Data memo: defect formation energy, outward shift of the neighbours and maximum shift of a host atom of point defects in crystals that contain germanium

Below are calculated values of defect formation energy, outward shift of the neighbours and maximum shift of a host atom for 14 point defects in crystals that contain germanium. All calculations used LDA in GPAW 26.7.0.

```
crystal     crystal structure                                                       defect  defect formation energy (eV)  mean outward shift of neighbours (Å)  max. shift of a host atom (Å)
Si2Ge                    P3m1                  Ge vacancy (next to 4 Si), cell of 35 atoms                         2.009                                -0.618                            2.4
Ge3Sn                    P3m1            Ge-on-Sn antisite (site 1 of 2), cell of 32 atoms                        -0.333                                -0.124                            0.2
GeO2                 P4_2/mnm                                 Ge vacancy, cell of 23 atoms                         6.277                                 0.059                            0.1
Si5Ge                    C2/m                                 Ge vacancy, cell of 35 atoms                         3.111                                -0.276                            0.3
SiGe2Sn                 P-4m2                          Sn-on-Si antisite, cell of 32 atoms                        -0.081                                 0.174                            0.2
Si9Ge3N16                  P1                  N vacancy (site 14 of 16), cell of 27 atoms                         5.823                                -0.062                            0.2
Si14GeSn                P-42m                   Si vacancy (site 5 of 5), cell of 31 atoms                         3.535                                -0.186                            0.2
SiGe3                  P6_3mc  Si-on-Ge antisite (next to 1 Ge and 3 Si), cell of 32 atoms                        -0.094                                -0.031                            0.0
Si7Ge                     R3m                                 Ge vacancy, cell of 31 atoms                         3.182                                -0.197                            0.3
Ti2Pt2SiGe              P-4m2            Pt-on-Ti antisite (site 1 of 2), cell of 24 atoms                         3.992                                 0.074                            0.1
SiGe3Se4S4                 P1                   Ge vacancy (site 2 of 3), cell of 35 atoms                         2.779                                -0.550                            1.9
SiGe                       Cm                   Ge vacancy (site 2 of 6), cell of 35 atoms                         3.071                                -0.313                            0.4
Si3Ge2C                  P3m1   Ge-on-Si antisite (next to 3 C and 1 Ge), cell of 24 atoms                        -0.006                                 0.138                            0.2
Si5Ge3                     Cm         Ge vacancy (next to 1 Ge and 3 Si), cell of 31 atoms                         2.865                                -0.270                            0.6
```

The outward shift of the neighbours is largest for the Sn-on-Si antisite in SiGe2Sn, at 0.174 Å, and smallest for the Ge vacancy in Si2Ge, at -0.618 Å. The maximum shift of a host atom and the outward shift of the neighbours tend to move in opposite directions. Where the maximum shift of a host atom is larger, the outward shift of the neighbours is mostly smaller. One exception is the Sn-on-Si antisite in SiGe2Sn against the Si-on-Ge antisite in SiGe3: the Sn-on-Si antisite in SiGe2Sn has the larger maximum shift of a host atom (0.2 Å against 0.0 Å), yet its outward shift of the neighbours is larger (0.174 Å against -0.031 Å). The energies given are for neutral defects. Atoms added or removed are exchanged with the pure elements.